## Results for tin-doped crystals: distance to the site's neighbours, substitution energy and maximum gap near the Fermi level

Listed below are the distance to the site's neighbours, substitution energy and maximum gap near the Fermi level of 13 tin-doped crystals, each of them calculated at the PBE level with VASP.

```
crystal,crystal structure,defect,mean distance to neighbours (Å),substitution energy (eV),max. gap near the Fermi level (eV)
RbGa3,I-4m2,"Sn-doped, cell of 24 atoms",2.734,0.3,0.3
GaIn3O6,R3,"Sn-doped, cell of 40 atoms",2.147,0.4,0.9
B2SbAs,R3m,"Sn-doped, cell of 28 atoms",2.251,0.7,0.7
AlInS3,R32,"Sn-doped, cell of 30 atoms",2.702,0.9,0.8
Nb3Ga3N8,Pm,"Sn-doped, cell of 28 atoms",2.086,1.6,1.5
VCoSi,half-Heusler,"Sn-doped, cell of 24 atoms",2.458,1.7,0.6
Al2GaInN4,I-4,"Sn-doped, cell of 32 atoms",2.111,4.3,1.5
Si3N4,P6_3/m,"Sn-doped, cell of 28 atoms",1.986,4.3,3.6
TaAlO4,I4_1md,"Sn-doped, cell of 36 atoms",2.093,5.1,2.4
GeC7,P-43m,"Sn-doped, cell of 64 atoms",1.934,5.2,2.2
ScSbO4,Cmmm,"Sn-doped, cell of 24 atoms",2.106,5.5,1.0
TaNbB2O8,I-4m2,"Sn-doped, cell of 48 atoms",2.147,6.9,3.0
KNbF6,P4_2/mcm,"Sn-doped, cell of 32 atoms",2.003,7.8,5.3
```

Of all the crystals listed, Sn-doped KNbF6 shows the highest substitution energy (7.8 eV), while the lowest substitution energy belongs to Sn-doped RbGa3 (0.3 eV). There is a general tendency for the substitution energy to increase along with the maximum gap near the Fermi level: a larger maximum gap near the Fermi level usually goes together with a higher substitution energy. An exception can be seen in Sn-doped Si3N4 compared with Sn-doped ScSbO4, since Sn-doped Si3N4 has a larger maximum gap near the Fermi level (3.6 eV as opposed to 1.0 eV) but a lower substitution energy (4.3 eV as opposed to 5.5 eV). A further exception is found for Sn-doped GaIn3O6 and Sn-doped VCoSi. Of the two, Sn-doped GaIn3O6 has the larger maximum gap near the Fermi level (0.9 eV against 0.6 eV), yet its substitution energy of 0.4 eV is lower than the 1.7 eV of Sn-doped VCoSi. The 3 crystals that contain niobium have a mean substitution energy of 5.4 eV, while the remaining ones have a mean of 2.8 eV. Each defect is neutral, and its energy is calculated for atoms exchanged with the pure elements.